The calculations cover 11 films that contain silicon. They were run with RPBE in SIESTA. The table collects the resulting density of states near the Fermi level and work function. Before these calculations, all structures had been relaxed with PBE.

| crystal | crystal structure | film | DOS within 0.2 eV of the Fermi level (states/eV per atom) | work function (eV) |
|---|---|---|---|---|
| HfTiSi4(010) | Amm2 | 7.2 Å | 0.7 | 4.2 |
| V2CoRuSi2(100) | Pmn2_1 | 7.4 Å | 0.8 | 4.3 |
| TiNiSi4(11-20) | R-3m | 3.7 Å | 0.5 | 4.0 |
| SiSn(100) | I-4m2 | 8.0 Å | 0.4 | 4.0 |
| HfSi(100) | Pnma | 6.9 Å | 0.4 | 2.3 |
| WMoSi4(100) | C2/m | 8.1 Å | 0.5 | 4.3 |
| CaMnSi(100) | P4/nmm | 3.9 Å | 0.7 | 1.7 |
| HfTiSi2(010) | Pmc2_1 | 15.4 Å | 0.6 | 3.5 |
| NiPtSi(11-20) | P3m1 | 7.8 Å | 0.6 | 4.7 |
| NbReSi(10-10) | P-62m | 5.9 Å | 1.0 | 4.0 |
| LaMnSi2(001) | Cmcm | 4.0 Å | 0.6 | 3.1 |

Compare the work function with the density of states near the Fermi level. No clear pattern connects the two in this table. Of all crystals in the table, NiPtSi(11-20) has the largest work function, at 4.7 eV. The smallest work function belongs to CaMnSi(100), at 1.7 eV.